**Elastic constant C44 and mean nearest-neighbour distance in a set of crystals that contain indium**

This table collects calculated elastic constant C44 and mean nearest-neighbour distance for 11 crystals that contain indium, obtained with PBEsol in the unnamed code.

| crystal | C44 (GPa) | mean nearest-neighbour distance (Å) |
|---|---|---|
| In3Te4 (Fd-3m) | 14 | 2.884 |
| InAuTe2 (I-42d) | 23 | 2.739 |
| Al3GaInSb5 (R3m) | 24 | 2.672 |
| GaIn6As7 (R3m) | 24 | 2.594 |
| AlGa2In3As6 (P31m) | 26 | 2.501 |
| Ga5InP6 (P3m1) | 38 | 2.371 |
| In3AsP2 (P-4m2) | 40 | 2.565 |
| InN (wurtzite) | 48 | 2.156 |
| GaIn5N6 (P31m) | 53 | 2.067 |
| InNi2Ag (Heusler) | 95 | 2.633 |
| GaIn4N5 (R-3m) | 99 | 2.271 |

Crystals with a larger mean nearest-neighbour distance mostly have a lower elastic constant C44. InNi2Ag goes against this tendency: its mean nearest-neighbour distance is larger than that of Ga5InP6 (2.633 Å against 2.371 Å), yet its elastic constant C44 is higher (95 GPa against 38 GPa).